The table below lists the calculated elastic constant C12, mean nearest-neighbour distance and elastic constant C44 of 6 crystals of four elements. All values were obtained with SevenNet-l3i5 in SevenNet 0.13.0.

```
crystal            C12 (GPa)  mean nearest-neighbour distance (Å)  C44 (GPa)
SrZrNi4Si4 (P4mm)       61.5                               2.4227      47.83
La2AlRuO6 (R-3)        179.4                               2.0377      39.65
Mn2Ni4HgGe (R-3m)      110.0                               2.4794      25.39
GaPd3BiS2 (R-3m)        40.9                               2.5255      25.31
MgZn3Cu2O6 (R3)        114.3                               1.9831      21.63
GdCdHgPt (F-43m)        71.1                               3.0656      13.05
```

Among these crystals, La2AlRuO6 has the highest elastic constant C12, at 179.4 GPa, and GaPd3BiS2 the lowest, at 40.9 GPa. A larger mean nearest-neighbour distance usually goes along with a lower elastic constant C12, although the pattern is not strict. The trend fails for La2AlRuO6 against MgZn3Cu2O6: La2AlRuO6 leads in mean nearest-neighbour distance (2.0377 Å against 1.9831 Å), but its elastic constant C12 is higher (179.4 GPa against 114.3 GPa).